The table summarizes the gap between filled and empty levels and maximum atomic spin moment computed for 11 point defects in crystals that contain chromium, using the LDA method as implemented in CP2K 2026.2. The crystal structures were not relaxed in these calculations but taken from a prior relaxation with r2SCAN.

| crystal | crystal structure | defect | gap between filled and empty levels (eV) | max. spin moment of an atom (μB) |
|---|---|---|---|---|
| NaCrSe2 | R-3m | I-doped, cell of 28 atoms | 0.00 | 3.55 |
| CrGaO3 | R3c | O vacancy, cell of 39 atoms | 0.51 | 3.15 |
| MgMnCr4Se8 | F-43m | Cr vacancy, cell of 27 atoms | 0.00 | 4.46 |
| ZnCr2Se4 | spinel | Zn vacancy, cell of 27 atoms | 0.00 | 3.24 |
| CaCrF4 | I4/mcm | Cr vacancy, cell of 23 atoms | 0.30 | 3.94 |
| CrF3 | R-3c | F vacancy, cell of 31 atoms | 0.07 | 3.44 |
| Cr2CdSe4 | spinel | Pb-doped, cell of 28 atoms | 0.00 | 3.38 |
| Cr4AlCuSe8 | F-43m | C interstitial, cell of 29 atoms | 0.07 | 3.32 |
| CrCuS2 | R3m | Sn-doped, cell of 28 atoms | 0.03 | 3.12 |
| NaCrO2 | R-3m | Cr vacancy, cell of 27 atoms | 0.32 | 2.62 |
| Mn2CrO4 | C2/c | N-doped, cell of 28 atoms | 0.28 | 4.55 |

Among the crystals listed, N-doped Mn2CrO4 exhibits the largest maximum atomic spin moment, at 4.55 μB, while the Cr vacancy in NaCrO2 exhibits the smallest, at 2.62 μB. The gap between filled and empty levels and the maximum atomic spin moment of the listed crystals do not appear to be correlated in any clear way.